Films with (11-20) faces: ionisation energy and minimum direct gap

Table of ionisation energy and minimum direct gap for 11 films with (11-20) faces. The calculations were done in CP2K with PBE+D4. The crystal structures were relaxed beforehand with PBE.

\begin{tabular}{lrrrr}
\hline
crystal & crystal structure & film & ionisation energy (eV) & minimum direct gap (eV) \\
\hline
BaCd2Sb2(11-20) & P-3m1 & 7.3 Å & 3.756 & 0.466 \\
Hg2SeS(11-20) & P3m1 & 4.3 Å & 5.648 & 1.495 \\
CuSi2P3(11-20) & P3m1 & 3.7 Å & 5.499 & 0.952 \\
GaCuAsBr(11-20) & R3m & 4.1 Å & 5.252 & 1.744 \\
HgCdSe2(11-20) & P3m1 & 6.6 Å & 5.652 & 1.456 \\
ZnCdO2(11-20) & P3m1 & 5.2 Å & 5.820 & 1.151 \\
ZnHgTeSe(11-20) & R3m & 8.8 Å & 5.132 & 1.084 \\
GaBPN(11-20) & R3m & 6.4 Å & 5.273 & 1.254 \\
Sb(11-20) & R-3m & 6.6 Å & 4.814 & 0.424 \\
NaAuTe(11-20) & P6\_3/mmc & 4.7 Å & 3.498 & 0.495 \\
In2AsP(11-20) & R3m & 6.4 Å & 5.013 & 0.919 \\
\hline
\end{tabular}

Roughly speaking, minimum direct gap follows ionisation energy: a higher ionisation energy mostly goes with a larger minimum direct gap. ZnCdO2(11-20) and GaCuAsBr(11-20) don't fit this. The ionisation energy of ZnCdO2(11-20) is higher (5.820 eV vs. 5.252 eV), but its minimum direct gap of 1.151 eV is smaller than the 1.744 eV of GaCuAsBr(11-20). On average, the minimum direct gap is 1.345 eV for the 3 crystals that contain selenium and 0.926 eV for the others.